Below are the mean nearest-neighbour distance, band gap and density of 9 crystals of space group P-43m. The values come from r2SCAN calculations done in VASP 6.6.1, not from measurement.

\begin{tabular}{lrrr}
\hline
crystal & mean nearest-neighbour distance (Å) & band gap (eV) & density (g/cm³) \\
\hline
In4Bi3Sb & 2.885 & 0.00 & 6.6 \\
GaIn3Sb4 & 2.745 & 0.00 & 5.6 \\
Cd4Se3S & 2.599 & 1.12 & 5.3 \\
SnC7 & 1.715 & 1.60 & 5.2 \\
GeC7 & 1.654 & 2.56 & 4.5 \\
Mg3Cu3P4 & 2.407 & 0.00 & 3.6 \\
SiC7 & 1.629 & 2.94 & 3.4 \\
Na3LiI4 & 2.894 & 4.50 & 2.9 \\
Li4SO & 1.851 & 3.26 & 1.2 \\
\hline
\end{tabular}

For SiC7 2.94 eV, GeC7 2.56 eV, SnC7 1.60 eV, where one element moves down a group, the band gap falls at every step. In most cases, the crystal with the higher density has the smaller band gap. An example that does not fit is Cd4Se3S, whose density (5.3 g/cm³) is higher than that of Mg3Cu3P4 (3.6 g/cm³), although its band gap (1.12 eV) is larger than that of Mg3Cu3P4 (0.00 eV).